# Volume per atom and maximum zone-centre phonon frequency without LO shift of crystals that contain phosphorus

The volume per atom and maximum zone-centre phonon frequency without LO shift given here for 14 crystals that contain phosphorus come from LDA calculations in VASP.

| crystal | volume per atom (Å³) | max. phonon at Γ, no LO shift (cm⁻¹) |
|---|---|---|
| BP (zinc blende) | 11.4 | 817.0 |
| Al3PN2 (Imm2) | 12.8 | 665.4 |
| Os2P2NCl (Pc) | 13.6 | 571.7 |
| MgBe2P2 (P-3m1) | 13.8 | 531.3 |
| Al2PN (P-4m2) | 14.5 | 546.0 |
| Ga4P3N (Amm2) | 17.3 | 505.8 |
| AlGa3P4 (P-43m) | 19.8 | 436.9 |
| In2BAsP2 (Imm2) | 20.3 | 708.2 |
| Al3AsP2 (P3m1) | 20.9 | 438.6 |
| AlGaAsP (Pmm2) | 21.1 | 428.9 |
| InP (zinc blende) | 24.8 | 303.0 |
| SiPbP2 (P3m1) | 25.2 | 521.1 |
| In3As2P (I-4m2) | 26.6 | 304.5 |
| In3SbAsP (Imm2) | 28.5 | 292.0 |

A larger volume per atom tends to go with a lower maximum zone-centre phonon frequency without LO shift. In2BAsP2 is an exception: its volume per atom is larger than that of MgBe2P2 (20.3 Å³ against 13.8 Å³), yet its maximum zone-centre phonon frequency without LO shift is higher (708.2 cm⁻¹ against 531.3 cm⁻¹). Not all of these crystals need be makeable. Calculations of this kind do not decide that, and some exist only on paper.